### A table of maximum atomic spin moment, volume per atom and formation energy for crystals of space group P6_3/m that contain boron

VASP 6.6.1 calculations at the PBE level supplied the maximum atomic spin moment, volume per atom and formation energy of the 9 crystals of space group P6_3/m that contain boron collected here. One column stands apart: the mean atomic mass follows from the composition, not from the calculations.

| crystal | max. spin moment of an atom (μB) | mean atomic mass (u) | volume per atom (Å³) | formation energy (eV/atom) |
|---|---|---|---|---|
| ZrCo3B4 | 0.0 | 38.91 | 9.22 | -0.46 |
| ZrCo3B3C | 0.0 | 39.06 | 9.04 | -0.18 |
| VRu3B4 | 0.0 | 49.67 | 10.04 | -0.26 |
| HfNi3B4 | 0.0 | 49.73 | 9.38 | -0.40 |
| HfCo3B4 | 0.0 | 49.82 | 9.12 | -0.48 |
| La3V2B3C3 | 0.5 | 53.37 | 15.98 | -0.31 |
| VIr3B4 | 1.5 | 83.86 | 10.50 | -0.28 |
| CrIr3B4 | 2.9 | 83.99 | 10.48 | -0.20 |
| VPt3Si3B | 1.3 | 91.41 | 14.07 | -0.12 |

ZrCo3B3C has the smallest volume per atom in the set, 9.04 Å³, while that of La3V2B3C3 is the largest, at 15.98 Å³. As a rule, though not without exceptions, the mean atomic mass is higher where the volume per atom is larger. VRu3B4 and HfCo3B4 do not fit the pattern. The volume per atom of VRu3B4, 10.04 Å³, is larger than that of HfCo3B4, 9.12 Å³, but its mean atomic mass is lower: 49.67 u versus 49.82 u. La3V2B3C3 and CrIr3B4 break the pattern as well. At 15.98 Å³, La3V2B3C3 has the larger volume per atom of the two, compared with 10.48 Å³ for CrIr3B4, and its mean atomic mass is nevertheless lower, at 53.37 u against 83.99 u. The 4 crystals that contain vanadium have a mean volume per atom of 12.65 Å³, against 9.45 Å³ for the rest.

Whether every crystal here can actually be made is a question these calculations cannot answer, and some are known only on paper.